Calculated values: Debye temperature and elastic constant C12 of crystals of four elements

Below are 13 crystals of four elements with their Debye temperature and elastic constant C12. The values come from calculations with PET-OMat-S, run in UPET.

\begin{tabular}{lrrr}
\hline
crystal & structure & elastic Debye temperature (K) & C12 (GPa) \\
\hline
CoNi2PtSi8 & P4mm & 368 & 94 \\
Ba2TaSbO6 & P4/mmm & 387 & 72 \\
CaFe2AsP & I4mm & 440 & 63 \\
AlGaIn3N5 & R3m & 458 & 86 \\
HfWMo2N2 & P4mm & 466 & 229 \\
TaWMoP3 & P3m1 & 490 & 117 \\
TiVMnRu & P4mm & 494 & 109 \\
TiVMnFe & P4mm & 529 & 107 \\
AlB3As2P2 & R3m & 554 & 25 \\
La2AlGaO6 & P4/mmm & 589 & 119 \\
TiNbPC & R3m & 618 & 106 \\
ZrNb5CN5 & P3m1 & 657 & 198 \\
TiCrAlC & P6\_3mc & 686 & 56 \\
\hline
\end{tabular}

Knowing the Debye temperature of a crystal here says little about its elastic constant C12. The Debye temperature of AlGaIn3N5 (458 K) is close to that of HfWMo2N2 (466 K). The elastic constant C12, though, is 86 GPa for AlGaIn3N5 and 229 GPa for HfWMo2N2. At 229 GPa, the elastic constant C12 of HfWMo2N2 is the highest here. The elastic constant C12 of AlB3As2P2, 25 GPa, is the lowest.